Using VASP with TPSS, we calculated the Fermi velocity and density of states near the Fermi level of 17 crystals that contain silver, and the results are collected in the table. Before the calculations, each structure was relaxed with PBEsol.

```
crystal            mean Fermi velocity (×10⁵ m/s)  DOS within 0.2 eV of the Fermi level (states/eV per atom)
AgIrRu2 (C2/m)                                3.0                                                       1.32
NiAg (P4/mmm)                                 3.1                                                       1.09
NbAgP2 (R-3m)                                 3.6                                                       0.36
AgMo (Pmma)                                   3.9                                                       0.81
TaAgP2 (R-3m)                                 4.0                                                       0.34
Cu2AgIr (C2/m)                                4.0                                                       0.66
CoAg2 (CdI2 type)                             4.5                                                       0.71
CoAg (WC type)                                4.7                                                       0.67
AgMo (WC type)                                6.0                                                       0.72
NiCuAgSn (F-43m)                              7.3                                                       0.45
Mg2AgPt (P4/mmm)                              8.0                                                       0.33
AgPt (WC type)                                8.8                                                       0.39
Al2CuAg (R3m)                                 9.1                                                       0.28
AlAg (R-3m)                                   9.4                                                       0.34
AlAgAu (R3m)                                 10.6                                                       0.25
InCuAg2 (P4/mmm)                             11.7                                                       0.28
AgAu2 (Immm)                                 12.3                                                       0.26
```

Crystals with a higher density of states near the Fermi level mostly have a lower Fermi velocity, though there are exceptions. For AgMo (WC type) (density of states near the Fermi level 0.72 states/eV per atom, Fermi velocity 6.0 ×10⁵ m/s) and NbAgP2 (density of states near the Fermi level 0.36 states/eV per atom, Fermi velocity 3.6 ×10⁵ m/s), the tendency fails: the higher density of states near the Fermi level belongs to AgMo (WC type), yet its Fermi velocity is higher. Values of density of states near the Fermi level range from 0.25 states/eV per atom for AlAgAu up to 1.32 states/eV per atom for AgIrRu2. Mean density of states near the Fermi level: 0.29 states/eV per atom for the 3 crystals that contain aluminium, 0.60 states/eV per atom for the others.